**Density and mean nearest-neighbour distance for a set of crystals that contain germanium**

For 15 crystals that contain germanium, the density and mean nearest-neighbour distance were calculated with AM05 using VASP. The results are given in the table. The column of mean atomic masses follows from the formulas and requires no calculation of the crystals.

```
crystal               density (g/cm³)  mean nearest-neighbour distance (Å)  mean atomic mass (u)
Zr2SiGeO8 (I-4)                 5.593                               1.7980                  34.3
Hf4SiGeSn2O16 (Pmmm)            7.931                               1.9446                  54.5
Si3Ge4Sn (Fmm2)                 4.416                               2.4177                  61.7
CdCu2GeSe4 (I-42m)              5.686                               2.4297                  78.5
CoGe2 (Cmce)                    8.061                               2.4398                  68.1
MnNi2Pd3Ge3 (Amm2)              9.560                               2.4642                  78.8
CeNi2Ge2 (I4/mmm)               8.371                               2.5020                  80.6
TiPdGe2 (Pmn2_1)                7.984                               2.5729                  74.9
TaPt4Ge (P-6m2)                18.388                               2.5941                 172.3
CeAg2Ge2 (I4/mmm)               8.527                               2.6514                 100.2
NbMoSi2Ge2 (Cm)                 7.403                               2.6544                  65.0
LuAuGe (P6_3mc)                12.656                               2.7068                 148.2
GeSb2Te4 (I-4m2)                6.341                               2.9773                 118.1
GeBiSbTe4 (I-4m2)               6.847                               2.9988                 130.5
Mg10GeBi (C2)                   3.236                               3.0706                  43.7
```

The mean atomic mass tends to increase with the density: crystals whose density is higher mostly have a higher mean atomic mass. An exception is CoGe2: its density is higher than that of GeSb2Te4 (8.061 g/cm³ against 6.341 g/cm³), yet its mean atomic mass is lower (68.1 u against 118.1 u). The volume per atom is 30.9 Å³ for GeSb2Te4 and 14.0 Å³ for CoGe2. This difference outweighs the higher mean atomic mass of GeSb2Te4, which is therefore the less dense of the two. TaPt4Ge has the highest density of all entries, 18.388 g/cm³, while Mg10GeBi has the lowest density, 3.236 g/cm³.